We calculated the elastic constant C13, elastic constant C33 and band gap of 6 crystals that contain lithium with PBE+D3(BJ). The calculations used GPAW. The table gives the results.

```
crystal             C13 (GPa)  C33 (GPa)  band gap (eV)
Li5GaTeN2 (P4/mmm)         23      163.3           0.41
Li2Be2SeC (P4mm)           27      165.0           1.17
LiAlI4 (P-4m2)             24       21.4           0.17
BaLiBi (P-62m)             22       63.0           0.50
Li2Be2CS (P4mm)            31      173.8           1.51
LiBeP (P4/nmm)             27      132.6           1.13
```

The band gap ranges from 0.17 eV for LiAlI4 to 1.51 eV for Li2Be2CS. Band gap and elastic constant C33 mostly rise together. A larger band gap usually comes with a higher elastic constant C33. An exception is BaLiBi. Its band gap of 0.50 eV is larger than the 0.41 eV of Li5GaTeN2. Its elastic constant C33 of 63.0 GPa is lower than the 163.3 GPa of Li5GaTeN2. The 3 crystals that contain beryllium have a mean band gap of 1.27 eV. The others have a mean of 0.36 eV.

Calculations of this kind cannot confirm that each crystal can be made. Some of them exist only on paper.